### Distance to the site's neighbours, change in volume per atom and substitution energy for a set of point defects in crystals that contain silver

For 13 point defects in crystals that contain silver, the distance to the site's neighbours, change in volume per atom and substitution energy were calculated with PET-OMAD-S, using UPET 0.3.1, and are collected in the table that follows.

```
crystal,crystal structure,defect,mean distance to neighbours (Å),change in volume (%),substitution energy (eV)
Mg3Ag2Te4,P-43m,"Sb-doped, cell of 36 atoms",2.746,-0.003,1.6
Ca3Ag3BiP2,P-6,"Ge-doped, cell of 27 atoms",2.904,0.873,1.0
AlAgO2,P6_3/mmc,"Pb-doped, cell of 32 atoms",2.293,2.206,0.4
LiAg2AsO4,I-42m,"Hg-doped, cell of 32 atoms",2.565,1.958,0.2
Mg2Cd3Ag3,P-6m2,"In-doped, cell of 24 atoms",2.986,0.712,0.1
In3Ni5AgAu7,Amm2,"Ga-doped, cell of 32 atoms",2.804,-1.099,-0.1
Mg2AgPd,Cmmm,"Hg-doped, +1.2% biaxial strain in the (110) plane, cell of 32 atoms",3.072,0.437,-0.2
Ag2HgSnSe2S2,C2,"Cl-doped, cell of 32 atoms",2.979,1.328,-0.3
NiCuAgSn,F-43m,"Al-doped, cell of 32 atoms",2.571,-1.307,-0.5
InAgSe2,R-3m,"Cl-doped, cell of 52 atoms",2.883,0.277,-0.8
SrAg2Si2,I4/mmm,"La-doped, cell of 25 atoms",3.316,-0.627,-0.9
Mg2GaAgS4,Pmn2_1,"Li-doped, cell of 32 atoms",2.448,-0.559,-2.0
Ag5Pb2O6,P-31m,"Na-doped, cell of 26 atoms",2.272,0.735,-2.3
```

In this table, the change in volume per atom and the distance to the site's neighbours show no clear relation to each other. The distance to the site's neighbours is largest for La-doped SrAg2Si2, which reaches 3.316 Å, and smallest for Na-doped Ag5Pb2O6, which has 2.272 Å. Grouping the table, we obtain a mean distance to the site's neighbours of 2.377 Å for the 3 crystals that contain oxygen and of 2.871 Å for all others.

We treat the defects as neutral and give their energies for the exchange of atoms with the pure elements.